**Table of effective electron mass and mean nearest-neighbour distance for single layers that contain sulfur**

For 11 single layers that contain sulfur, we calculated the effective electron mass and mean nearest-neighbour distance with PBEsol in GPAW 26.7.0, and the results are listed in the table.

```
crystal      electron mass (mₑ)  mean nearest-neighbour distance (Å)
BiSBr                      0.14                                 2.82
Pb4TeSeS2                  0.15                                 2.76
Zr2SeS3                    0.41                                 2.56
HfSn3S8                    0.33                                 2.56
ZrHfS4                     0.40                                 2.53
HgBiSe2S                   0.38                                 2.43
Mo3Se2S4                   0.51                                 2.42
Ga4In2Se3S3                0.20                                 2.41
Pt3SnS8                    0.44                                 2.40
Ga8Se5S3                   0.21                                 2.39
GeS                        0.16                                 2.38
```

The effective electron mass and the mean nearest-neighbour distance of these crystals do not follow each other in any clear way. The effective electron mass runs from 0.14 mₑ for BiSBr up to 0.51 mₑ for Mo3Se2S4.